Here are 9 point defects in crystals that contain oxygen. For each I give the defect formation energy and outward shift of the neighbours as I calculated them at the PET-OMat-S+D3(BJ) level with UPET 0.3.1.

| crystal | crystal structure | defect | defect formation energy (eV) | mean outward shift of neighbours (Å) |
|---|---|---|---|---|
| ZnO | wurtzite | Zn vacancy, cell of 35 atoms | 5.50 | 0.180 |
| Mg3ZnO4 | C2/m | Mg vacancy (site 1 of 2), cell of 31 atoms | 7.84 | 0.140 |
| ScAlCu2O4 | P2/m | Sc vacancy, cell of 31 atoms | 9.88 | 0.130 |
| Li3AlGa2O6 | C2/m | Ga-on-Li antisite (site 2 of 2), cell of 36 atoms | 5.68 | 0.128 |
| Ba2ZrTiO6 | Fm-3m | Zr vacancy, cell of 39 atoms | 15.09 | 0.104 |
| MgZnO2 | P3m1 | Mg-on-Zn antisite, cell of 36 atoms | -2.52 | -0.019 |
| ScAl3O6 | P-3m1 | Al-on-Sc antisite, cell of 40 atoms | 1.44 | -0.133 |
| Sc2CdO4 | spinel | Sc-on-Cd antisite, cell of 28 atoms | -4.22 | -0.162 |
| GeO2 | P3_221 | Ge vacancy, cell of 26 atoms | 11.70 | -0.196 |

Defect formation energy and outward shift of the neighbours don't seem to be connected here in any obvious way. The outward shift of the neighbours ranges from -0.196 Å for the Ge vacancy in GeO2 up to 0.180 Å for the Zn vacancy in ZnO. The defect energies assume neutral defects and atoms exchanged with the pure elements.